Survey of maximum atomic spin moment and distance to the site's neighbours in lithium-doped crystals

This table collects the maximum atomic spin moment and distance to the site's neighbours of 17 lithium-doped crystals. The values come from PBEsol calculations carried out in VASP.

```
crystal    crystal structure                                                               defect  max. spin moment of an atom (μB)  mean distance to neighbours (Å)
Al2O3                   R-3c                                           Li-doped, cell of 40 atoms                             0.173                            2.051
MgSiO3                   R-3                                           Li-doped, cell of 40 atoms                             0.076                            2.144
TiGeO3                     –                                    Li-doped, sheet, cell of 30 atoms                             0.299                            1.913
Cr2AgTe4              spinel                                           Li-doped, cell of 28 atoms                             2.910                            2.649
ZnAlGaO4                Imma                                           Li-doped, cell of 28 atoms                             0.101                            1.969
AlCoAg                  P3m1                                           Li-doped, cell of 27 atoms                             1.059                            2.769
ZnBe3O4                I-42m  Li-doped, +0.5% biaxial strain in the (001) plane, cell of 40 atoms                             0.117                            1.862
NiF2                P4_2/mnm                                           Li-doped, cell of 24 atoms                             1.774                            2.003
Mg2OsH6                Fm-3m                                           Li-doped, cell of 72 atoms                             0.158                            2.308
Cr2CoO4               spinel                                           Li-doped, cell of 28 atoms                             2.780                            1.977
GaCo3               P6_3/mmc                                           Li-doped, cell of 24 atoms                             1.399                            2.472
ZnNi2O4               I4_1/a                                           Li-doped, cell of 28 atoms                             0.672                            1.972
NiO                     R-3m                                           Li-doped, cell of 28 atoms                             1.256                            2.131
Cr2CuS4               spinel                                           Li-doped, cell of 28 atoms                             2.635                            2.290
Co3GeSnS2               R-3m                                           Li-doped, cell of 28 atoms                             0.000                            2.741
MgZnSi2O6                 R3                                           Li-doped, cell of 40 atoms                             0.048                            2.132
RbNiCl3             P6_3/mmc                                           Li-doped, cell of 30 atoms                             1.264                            2.510
```

The data give no clear trend of maximum atomic spin moment with distance to the site's neighbours. Of all entries, Li-doped Cr2AgTe4 has the largest maximum atomic spin moment, at 2.910 μB. Li-doped Co3GeSnS2 has the smallest, at 0.000 μB. Li-doped MgSiO3 and Li-doped NiO are close in distance to the site's neighbours, at 2.144 Å and 2.131 Å, yet well apart in maximum atomic spin moment, at 0.076 μB and 1.256 μB.